For 18 crystals that contain oxygen, the minimum direct gaps were calculated with G0W0@PBEsol, using VASP 6.6.1. The results are given in the table below. All calculations used structures that had been relaxed beforehand with PBEsol. The mean atomic mass in the table is not a result of the calculations. It follows directly from the formula.

```
crystal,mean atomic mass (u),minimum direct gap (eV)
Hf2SnO6 (P-3m1),63.52,4.51
HfO2 (fluorite),70.16,5.36
ZnO (P4_2/mnm),40.69,1.93
HfO2 (P4_2/nmc),70.16,6.34
CdSnO3 (R32),55.82,1.53
Mg2ZnO3 (P-3m1),27.00,5.31
BaZrO3 (I4/mcm),55.31,4.82
La2O3 (P6/mmm),65.16,3.26
ZrSnPb2O6 (Pmm2),72.03,3.80
HfTi3O8 (I-42m),37.51,4.18
K2TaBiO6 (Fm-3m),56.41,1.91
Li2WSnO6 (P4/m),41.24,3.96
VGaO4 (P-42_1m),30.78,2.15
MgZn2O3 (P3m1),33.84,2.75
CaZrO3 (cubic perovskite),35.86,5.45
SrO (rock salt),51.81,5.13
WO3 (P4/nmm),57.96,1.22
KLaHf2O6 (Amm2),63.10,5.65
```

In this table, the minimum direct gap and the mean atomic mass show no clear relation to each other.